## Films with (110) faces: surface energy and mean nearest-neighbour distance

The following values of surface energy and mean nearest-neighbour distance were obtained by calculation for 16 films with (110) faces. All calculations used PET-OMat-S+D3(BJ) as implemented in UPET 0.3.1.

\begin{tabular}{lrrrr}
\hline
crystal & crystal structure & film & surface energy (J/m²) & mean nearest-neighbour distance (Å) \\
\hline
NaI(110) & rock salt & 4.5 Å & 0.288 & 3.04 \\
InSb(110) & zinc blende & 9.4 Å & 0.528 & 2.84 \\
CdTe(110) & zinc blende & 9.3 Å & 0.352 & 2.79 \\
HgTe(110) & zinc blende & 14.1 Å & 0.260 & 2.78 \\
CdSiBi2(110) & I-42d & 6.9 Å & 0.413 & 2.74 \\
InAs(110) & zinc blende & 6.5 Å & 0.680 & 2.65 \\
RhSb3(110) & Im-3 & 3.3 Å & 1.144 & 2.55 \\
GaAlAs2(110) & I-42d & 10.0 Å & 0.893 & 2.45 \\
ZnSe(110) & zinc blende & 6.0 Å & 0.572 & 2.42 \\
ZnGeP2(110) & I-42d & 5.8 Å & 1.049 & 2.31 \\
CuInS2(110) & I-42d & 5.8 Å & 0.668 & 2.29 \\
NaF(110) & rock salt & 11.3 Å & 0.893 & 2.28 \\
Mg2CdO3(110) & I4/mmm & 6.7 Å & 0.873 & 2.13 \\
TiO2(110) & C2/m & 7.1 Å & 0.822 & 1.83 \\
MgSiN2(110) & I-42d & 4.9 Å & 2.501 & 1.77 \\
SiO2(110) & rutile & 14.8 Å & 1.589 & 1.74 \\
\hline
\end{tabular}

- A higher surface energy mostly goes together with a smaller mean nearest-neighbour distance in this table.
- RhSb3(110) and TiO2(110) do not follow the tendency. The surface energy is 1.144 J/m² for RhSb3(110) and 0.822 J/m² for TiO2(110), so higher for RhSb3(110), while the mean nearest-neighbour distance of RhSb3(110) (2.55 Å) is larger than that of TiO2(110) (1.83 Å).
- Of all entries, NaI(110) has the largest mean nearest-neighbour distance (3.04 Å) and SiO2(110) the smallest (1.74 Å).